# How crystals of space group P2_1 compare in band gaps

What follows are the calculated band gaps of 6 crystals of space group P2_1. The method was r2SCAN, and the program was VASP. These calculations start from structures relaxed with PBE. No calculation was needed for the mean atomic mass. The chemical formula fixes it.

| crystal | band gap (eV) | mean atomic mass (u) |
|---|---|---|
| ZrHfTi2N2 | 0.00 | 66 |
| Co3NiSi4 | 0.00 | 43 |
| NaBiP2Se6 | 1.97 | 77 |
| KBiP2Se6 | 2.08 | 78 |
| RbBiP2Se6 | 2.18 | 83 |
| CsBiP2Se6 | 2.22 | 88 |

As a rule, the mean atomic mass is higher where the band gap is larger. In NaBiP2Se6 1.97 eV, KBiP2Se6 2.08 eV, RbBiP2Se6 2.18 eV, CsBiP2Se6 2.22 eV, a single element moves down its group. The band gap climbs steadily along the way.